# Table: surface energy, electron affinity and band gap for films with (11-20) faces

Runs with PBEsol in VASP give the surface energy, electron affinity and band gap of 19 films with (11-20) faces shown below.

| crystal | crystal structure | film | surface energy (J/m²) | electron affinity (eV) | band gap (eV) |
|---|---|---|---|---|---|
| AlGa2As3(11-20) | P3m1 | 6.0 Å | 0.773 | 4.956 | 0.182 |
| ZnSnN2(11-20) | P3m1 | 3.4 Å | 1.105 | 4.639 | 0.858 |
| AgInTe2(11-20) | R3m | 6.6 Å | 0.250 | 4.552 | 0.147 |
| MgSnAs2(11-20) | R3m | 8.6 Å | 0.530 | 4.540 | 0.587 |
| In2CS(11-20) | P3m1 | 7.6 Å | 0.827 | 4.469 | 0.494 |
| Al3As2P(11-20) | P3m1 | 7.9 Å | 0.840 | 4.394 | 1.109 |
| B5SbAs4(11-20) | R3m | 3.4 Å | 1.128 | 4.226 | 1.035 |
| TiSi3C4(11-20) | P3m1 | 7.8 Å | 2.464 | 4.161 | 0.734 |
| Zn2Cd2SeS3(11-20) | R3m | 8.0 Å | 0.391 | 4.096 | 1.814 |
| Ga3SbAsP(11-20) | P3m1 | 8.1 Å | 0.579 | 4.074 | 0.802 |
| Cd5Te4S(11-20) | R3m | 6.8 Å | 0.280 | 3.881 | 1.491 |
| Ga2AsP(11-20) | P3m1 | 7.8 Å | 0.658 | 3.879 | 1.481 |
| Zn4Se3S(11-20) | R3m | 5.9 Å | 0.454 | 3.725 | 2.017 |
| TiSiC2(11-20) | P3m1 | 6.5 Å | 2.090 | 3.482 | 0.835 |
| BaTiSe3(11-20) | P3m1 | 4.5 Å | 0.098 | 3.425 | 1.621 |
| YScAl2N4(11-20) | R-3m | 4.7 Å | 2.620 | 3.095 | 0.419 |
| Na2Li2TeSe(11-20) | R3m | 4.7 Å | 0.244 | 2.018 | 2.379 |
| YAlO3(11-20) | P3m1 | 8.3 Å | 1.059 | 1.948 | 2.782 |
| Cs2NaBr3(11-20) | P-3m1 | 7.1 Å | 0.165 | 1.671 | 3.660 |

Of all entries, Cs2NaBr3(11-20) has the largest band gap, 3.660 eV, and AgInTe2(11-20) the smallest, 0.147 eV. Crystals with a larger electron affinity tend to have a smaller band gap.

Compare Al3As2P(11-20) with YScAl2N4(11-20): the electron affinity of Al3As2P(11-20) is larger at 4.394 eV (against 3.095 eV), but its band gap of 1.109 eV is larger than the 0.419 eV of YScAl2N4(11-20). A further exception involves Zn2Cd2SeS3(11-20) and TiSiC2(11-20). Of the two, Zn2Cd2SeS3(11-20) has the larger electron affinity (4.096 eV versus 3.482 eV) and yet the larger band gap (1.814 eV versus 0.835 eV). Of the crystals listed, 4 contain selenium. Their mean band gap is 1.958 eV, that of the others 1.108 eV.